Computed density and volume per atom in elemental crystals

In this table you will find 15 elemental crystals. I computed their density and volume per atom with PBE, running VASP. I expect the volumes from PBE to be slightly too large, and the densities correspondingly slightly too low.

```
crystal        density (g/cm³)  volume per atom (Å³)
Li (P4_132)               0.52                 22.10
K (P4_2/mcm)              0.88                 74.09
Sr (C2/m)                 2.62                 55.59
Mg (I4_1/amd)             2.87                 14.06
P (Pccn)                  2.94                 17.48
Sc (P-6m2)                3.03                 24.65
N (hcp)                   3.29                  7.06
Br (P321)                 3.30                 40.16
Ti (Fdd2)                 4.63                 17.16
Se (Pm-3n)                6.31                 20.79
Sm (hcp)                  6.46                 38.68
Sn (C2/c)                 6.84                 28.81
In (P6_3/mmc)             6.93                 27.51
Bi (diamond)              7.17                 48.38
Os (hcp)                 22.14                 14.27
```

Here volume per atom and density do not follow each other in any obvious way. In these notes the density is always mean atomic mass divided by volume per atom, in u over Å³, times 1.6605 for g/cm³. The volume per atom hardly separates Mg from Os, at 14.06 Å³ and 14.27 Å³, while the density does, at 2.87 g/cm³ and 22.14 g/cm³. I find the highest density for Os, at 22.14 g/cm³, and the lowest for Li, at 0.52 g/cm³.